The table below lists mean nearest-neighbour distance and surface energy for 15 films with (110) faces, all calculated with PET-OMat-S+D3(BJ) in UPET.

| crystal | crystal structure | film | mean nearest-neighbour distance (Å) | surface energy (J/m²) |
|---|---|---|---|---|
| Si2N2O(110) | Cmc2_1 | 4.7 Å | 1.6398 | 2.059 |
| LiPN2(110) | I-42d | 8.1 Å | 1.7057 | 2.392 |
| HfSiO4(110) | I4_1/amd | 11.7 Å | 1.7197 | 1.573 |
| MgSiN2(110) | I-42d | 6.5 Å | 1.7816 | 2.510 |
| TiO2(110) | C2/m | 7.1 Å | 1.8261 | 0.822 |
| ZrHfO4(110) | I4_1/a | 7.1 Å | 2.0193 | 1.364 |
| BAs(110) | zinc blende | 10.1 Å | 2.0408 | 1.895 |
| NaF(110) | rock salt | 11.3 Å | 2.2789 | 0.893 |
| AgGaS2(110) | I-42d | 7.9 Å | 2.3065 | 0.583 |
| ZnSiAs2(110) | I-42d | 5.9 Å | 2.3620 | 0.896 |
| GaAs(110) | zinc blende | 22.4 Å | 2.4557 | 0.803 |
| InAgSe2(110) | I-42d | 4.3 Å | 2.5643 | 0.413 |
| CdSe(110) | zinc blende | 6.6 Å | 2.6186 | 0.476 |
| KCl(110) | rock salt | 8.8 Å | 3.0644 | 0.364 |
| Rb2ICl(110) | P4/mmm | 11.7 Å | 3.4663 | 0.222 |

Of all the crystals listed, MgSiN2(110) has the highest surface energy (2.510 J/m²) and Rb2ICl(110) the lowest (0.222 J/m²). In most cases a higher surface energy goes along with a smaller mean nearest-neighbour distance. MgSiN2(110) and Si2N2O(110) are a case where it does not hold. MgSiN2(110) has 2.510 J/m² for surface energy and Si2N2O(110) has 2.059 J/m², yet the mean nearest-neighbour distance of MgSiN2(110) is larger, at 1.7816 Å against 1.6398 Å. For surface energy, the mean is 2.320 J/m² across the 3 crystals that contain nitrogen and 0.859 J/m² across the others.